**Crystals that contain silicon: effective hole mass and band gap**

We use VASP 6.6.1 to calculate, with MGGAC, the effective hole mass and band gap of 8 crystals that contain silicon. The table collects the results. Before these calculations, we relax the crystal structures with r2SCAN.

| crystal | structure | hole mass (mₑ) | band gap (eV) |
|---|---|---|---|
| HfZn2SiO6 | R3 | 2.95 | 4.43 |
| Zn2SiSnO6 | R3 | 2.43 | 3.22 |
| ZnAg2SiS4 | Pmn2_1 | 1.14 | 2.34 |
| ZnSiN2 | R-3m | 0.69 | 3.38 |
| Si3P4 | P-43m | 0.35 | 1.03 |
| Zn2Si2SbAs3 | C2 | 0.25 | 1.56 |
| ZnSiSbAs | I2_12_12_1 | 0.24 | 1.25 |
| ZnSiSb2 | I-42d | 0.21 | 1.26 |

Crystals with a larger band gap mostly have a larger effective hole mass as well. Compare ZnSiSb2 and Si3P4. The band gap of ZnSiSb2 is larger, 1.26 eV against 1.03 eV, but its effective hole mass is smaller: 0.21 mₑ against 0.35 mₑ. If we take the 3 crystals that contain antimony, their effective hole mass averages 0.23 mₑ. The rest average 1.51 mₑ. The effective hole mass ranges from 0.21 mₑ for ZnSiSb2 to 2.95 mₑ for HfZn2SiO6.